Point defects in crystals that contain oxygen: maximum atomic spin moment and maximum gap near the Fermi level

The maximum atomic spin moment and maximum gap near the Fermi level were calculated for 16 point defects in crystals that contain oxygen. The method is WC. The program is SIESTA. All structures had been relaxed with r2SCAN first. That is a different method from the one used here.

```
crystal   crystal structure                                      defect  max. spin moment of an atom (μB)  max. gap near the Fermi level (eV)
WO3                  P6/mmm                                    11.1% Ti                             0.001                                 0.6
Ta2O5                  Cmmm                  Pd-doped, cell of 28 atoms                             0.240                                 0.7
PbTiO3                 P4mm                  As-doped, cell of 40 atoms                             0.265                                 0.8
ZnO               rock salt                Zn vacancy, cell of 31 atoms                             0.135                                 1.1
HfTi2VO8                 Pm   O vacancy (site 4 of 8), cell of 23 atoms                             1.620                                 1.1
MnCO3                  R-3c                Mn vacancy, cell of 39 atoms                             4.570                                 1.2
BiAsO4               P2_1/c            H interstitial, cell of 25 atoms                             0.301                                 1.6
AgReO4               I4_1/a                  Mo-doped, cell of 24 atoms                             0.143                                 1.8
ScTaO4                   Pc                                     6.25% N                             0.592                                 1.9
YInO3                   R32                 Y vacancy, cell of 29 atoms                             0.709                                 2.0
SnSiO4                 Cmmm                Si vacancy, cell of 23 atoms                             0.553                                 2.1
Al2O3                   R3m                  Pb-doped, cell of 35 atoms                             0.242                                 2.1
MgSiO3                 C2/c                                      25% Sb                             0.271                                 2.4
LaOF                   R-3m                 F vacancy, cell of 23 atoms                             0.166                                 3.0
La2O3                  Ia-3  La vacancy (site 2 of 2), cell of 39 atoms                             0.185                                 3.7
LaYO3                  P3m1                La vacancy, cell of 29 atoms                             0.279                                 4.0
```

There is no clear link between the maximum atomic spin moment and the maximum gap near the Fermi level here. Pd-doped Ta2O5 and Pb-doped Al2O3 are close in maximum atomic spin moment (0.240 μB and 0.242 μB). They are far apart in maximum gap near the Fermi level (0.7 eV and 2.1 eV). The largest value of the maximum atomic spin moment is 4.570 μB, for the Mn vacancy in MnCO3. The smallest is 0.001 μB, for WO3 with 11.1% Ti.